Results for crystals that contain indium: densities of states near the Fermi level

This memo collects calculated densities of states near the Fermi level for 11 crystals that contain indium. The calculations were run with PBE+D3 in CP2K 2026.2. The calculations were performed on crystal structures previously relaxed with PBEsol. No calculation was needed for the mean atomic mass, since it follows from the formula.

```
crystal	structure	mean atomic mass (u)	DOS within 0.2 eV of the Fermi level (states/eV per atom)
In2SbP	R3m	95.6	0.0
InCu3O2	R-3m	56.2	0.1
In2PN	R3m	68.7	0.1
KNa3Al2In2	P-4m2	49.0	0.2
ZnInAuO4	R3m	63.0	0.2
GaInSbN	Pmn2_1	80.1	0.3
GaInAsN	P3m1	68.4	0.3
In2Ag3Au3	P-6m2	143.0	0.3
InBSbAs	Pmm2	80.6	0.4
In2CuSnO6	P-6m2	50.8	0.5
In2TeS2	I4/mmm	84.3	0.8
```

The density of states near the Fermi level does not follow the mean atomic mass in any clear way across this set. The density of states near the Fermi level ranges from 0.0 states/eV per atom for In2SbP to 0.8 states/eV per atom for In2TeS2.